For this table I ran VASP with MS2 on 11 crystals of space group R3m and took their minimum direct gaps from the output. The structures themselves come from an earlier relaxation with r2SCAN. The mean atomic mass is not something I calculated. It follows directly from the formula.

| crystal | minimum direct gap (eV) | mean atomic mass (u) |
|---|---|---|
| Si7Ge | 1.93 | 34 |
| Si7Sn | 0.91 | 39 |
| Ga3InN4 | 0.56 | 48 |
| GaInN2 | 0.17 | 53 |
| AlGa2In2P5 | 1.34 | 55 |
| Si2GeSn | 0.44 | 62 |
| Zn3CdHgS5 | 1.04 | 67 |
| AlGa2In2As5 | 0.27 | 77 |
| Al3Ga2Sb5 | 0.83 | 83 |
| MgZnTe2 | 1.67 | 86 |
| CdPbTeSe | 0.97 | 132 |

The spread in minimum direct gap is set by Si7Ge, at 1.93 eV, and GaInN2, at 0.17 eV. I looked for a trend between minimum direct gap and mean atomic mass, but the values look scattered. Among the 4 crystals that contain indium, the mean minimum direct gap is 0.59 eV, compared with 1.11 eV for the remaining ones.